Computed band gaps for crystals that contain chlorine

For 8 crystals that contain chlorine, we calculated the band gaps with WC, using FLEUR MaX-R8.1, and the results are collected in the table below. Before these calculations, the structures had been relaxed with PBE. The mean atomic mass listed here is fixed by the formula and is therefore not an outcome of the calculations.

```
crystal,mean atomic mass (u),band gap (eV)
Ag2BrCl (P4/mmm),83,0.0
Hf2Si2PCl (P4mm),80,0.0
InAgPCl (P-6m2),72,0.0
Tl2HCl (P4/mbm),111,0.9
Na5ICl4 (P4/mmm),38,2.8
SrPbCl4 (R-3m),73,4.0
CsK3Cl4 (Pm-3m),49,4.6
LiCl (wurtzite),21,5.8
```

InAgPCl and SrPbCl4 have nearly the same mean atomic mass (72 u and 73 u), but their band gap differs clearly, at 0.0 eV and 4.0 eV. As a rule, though not without exceptions, a higher mean atomic mass goes along with a smaller band gap in this set. The trend does not hold for Tl2HCl and Hf2Si2PCl. Although the mean atomic mass of Tl2HCl, 111 u, is higher than that of Hf2Si2PCl, 80 u, its band gap is larger, at 0.9 eV against 0.0 eV.